We calculated the density and lattice parameter b of 6 crystals of space group P2/c with rVV10, using the unnamed plane-wave code, and collect the results in the table below. Unlike the other columns, the mean atomic mass does not result from the calculations and is obtained from the formula alone.

```
crystal,density (g/cm³),mean atomic mass (u),b (Å)
H8C13O,1.46,8.19,6.02
TeH8C13,1.95,13.26,6.25
H8SeC13,1.73,11.05,6.19
FeClO,3.66,35.76,7.80
H8C13S,1.45,8.92,6.18
ZnWO4,7.60,52.20,5.81
```

With a lattice parameter b of 7.80 Å, FeClO stands at the upper end of the range, while ZnWO4, at 5.81 Å, marks the lower end. We find no evident connection between the mean atomic mass and the lattice parameter b for this set of crystals.